## Calculated density of states near the Fermi level, formation energy and volume per atom for a set of crystals that contain copper

The density of states near the Fermi level, formation energy and volume per atom of 9 crystals that contain copper were determined by r2SCAN calculations in VASP 6.6.1 and are presented below. Values of the mean atomic mass follow from the formula of each crystal and are not calculation results.

| crystal | structure | DOS within 0.2 eV of the Fermi level (states/eV per atom) | formation energy (eV/atom) | volume per atom (Å³) | mean atomic mass (u) |
|---|---|---|---|---|---|
| BaCuO2 | Pmma | 0.3 | −1.8033 | 15.868 | 58 |
| CuSnO2 | P2_1/m | 0.4 | −0.9694 | 13.076 | 54 |
| Al2CuRh | P4/mmm | 0.3 | −0.6998 | 13.104 | 55 |
| TaCuRhRu | P4mm | 0.4 | −0.3303 | 14.232 | 112 |
| LaCu5 | P6/mmm | 0.7 | −0.1417 | 15.574 | 76 |
| ZnCu | CsCl type | 0.2 | −0.1012 | 12.501 | 64 |
| Cu6Pt | R-3m | 0.3 | −0.0283 | 12.276 | 82 |
| CoCu8 | I4/mmm | 0.3 | 0.0527 | 11.515 | 63 |
| CoCu | NiAs type | 0.5 | 0.1058 | 11.265 | 61 |

Crystals with a higher formation energy tend to have a smaller volume per atom. This tendency is not without exceptions. Although LaCu5 has the higher formation energy (−0.1417 eV/atom against −0.9694 eV/atom for CuSnO2), its volume per atom of 15.574 Å³ is larger than that of CuSnO2, 13.076 Å³.